# Minimum direct gaps for crystals that contain silicon

We calculated the minimum direct gaps of 12 crystals that contain silicon. The method was r2SCAN, and the program was VASP 6.6.1. The results are in the table. We did not relax the structures here. That had been done earlier with PBE. Unlike the other columns, the mean atomic mass was not computed. It was derived from the formula.

<table>
<tr><th>crystal</th><th>mean atomic mass (u)</th><th>minimum direct gap (eV)</th></tr>
<tr><td>SiGe3 (P6_3mc)</td><td>61.5</td><td>0.4</td></tr>
<tr><td>WSi2 (P6_422)</td><td>80.0</td><td>0.8</td></tr>
<tr><td>SiO2 (Cm)</td><td>20.0</td><td>6.2</td></tr>
<tr><td>SiO2 (P4_32_12)</td><td>20.0</td><td>6.1</td></tr>
<tr><td>GeSiC2 (R3m)</td><td>31.2</td><td>3.1</td></tr>
<tr><td>TiSiO4 (C2)</td><td>23.3</td><td>4.3</td></tr>
<tr><td>MgSiN2 (P-6m2)</td><td>20.1</td><td>0.9</td></tr>
<tr><td>SnSiO4 (P-3m1)</td><td>35.1</td><td>2.2</td></tr>
<tr><td>SiSn6O8 (P6_3mc)</td><td>57.9</td><td>2.2</td></tr>
<tr><td>YNbSi2O8 (I-4m2)</td><td>30.5</td><td>3.1</td></tr>
<tr><td>ZrSiO4 (C2)</td><td>30.6</td><td>5.4</td></tr>
<tr><td>HfSiO4 (R-3m)</td><td>45.1</td><td>5.3</td></tr>
</table>

The largest minimum direct gap belonged to SiO2 (Cm). It came to 6.2 eV. The smallest belonged to SiGe3, at 0.4 eV. Mean atomic mass and minimum direct gap tended to move in opposite directions. A higher mean atomic mass usually came with a smaller minimum direct gap. Compare HfSiO4 with MgSiN2. The mean atomic mass of HfSiO4 was 45.1 u, that of MgSiN2 was 20.1 u. The minimum direct gap came to 5.3 eV and 0.9 eV. So the minimum direct gap of HfSiO4 was larger, against the tendency. The mean minimum direct gap was 4.3 eV for the 8 crystals that contain oxygen. It was 1.3 eV for all other crystals.